### Data set of point defects in crystals that contain iron with change in volume per atom and distance to the site's neighbours

In this table, 8 point defects in crystals that contain iron appear with their change in volume per atom and distance to the site's neighbours. None of the numbers were measured. All were calculated with MEAM in LAMMPS.

```
crystal	crystal structure	defect	change in volume (%)	mean distance to neighbours (Å)
Fe	fcc	Pt-doped, cell of 27 atoms	1.2	2.581
MnFeNi2	P4/mmm	25% Co	-0.7	2.520
MnFe3Ni12	P4/mmm	8.33% Co	-0.1	2.516
FeNi	P4/mmm	Co-doped, cell of 32 atoms	-0.2	2.511
FeNi3	Cu3Au type	Cr-doped, cell of 32 atoms	-0.1	2.500
Fe5Co3	Im-3m	Ni-doped, cell of 32 atoms	-0.1	2.468
Mn2FeCo	P4mm	12.5% Ni	0.1	2.462
FeCo	CsCl type	Mn-doped, cell of 32 atoms	-0.2	2.450
```

No clear connection between change in volume per atom and distance to the site's neighbours can be seen in these data. The 4 crystals that contain nickel have a mean change in volume per atom of -0.3 %. For the others, the mean is 0.2 %.